## Crystals of four elements: net spin moments per atom

We calculated the net spin moments per atom of 9 crystals of four elements. The method was PBEsol. The calculations ran in GPAW. Unlike the other values, the mean atomic mass is fixed by the formula.

```
crystal      structure  net moment per atom (μB)  mean atomic mass (u)
MnSbS2Br          C2/m                       1.0                 64.14
MnCo2CuGe2       P-3m1                       0.6                 63.60
CsFe2SiAs         I4mm                       0.5                 69.52
TiCrCuTe4         Ima2                       0.4                 96.26
K4CrCuS4          I222                       0.3                 40.02
Ru2SnPb3O9      P4/mmm                       0.2                 72.43
V3Pd3Pt2Ge2       P3m1                       0.2                100.75
LiTiFePt         F-43m                       0.2                 76.43
CeZn2In3Rh       P-4m2                       0.1                102.61
```

The largest net spin moment per atom in the table belongs to MnSbS2Br, at 1.0 μB. The smallest belongs to CeZn2In3Rh, at 0.1 μB. Compare the mean atomic mass with the net spin moment per atom. Where the mean atomic mass is higher, the net spin moment per atom tends to be smaller.

An exception is MnSbS2Br. Its mean atomic mass of 64.14 u is higher than the 40.02 u of K4CrCuS4. Its net spin moment per atom of 1.0 μB is larger than the 0.3 μB of K4CrCuS4. MnSbS2Br (64.14 u) and MnCo2CuGe2 (63.60 u) are close in mean atomic mass. In net spin moment per atom they are far apart, at 1.0 μB and 0.6 μB.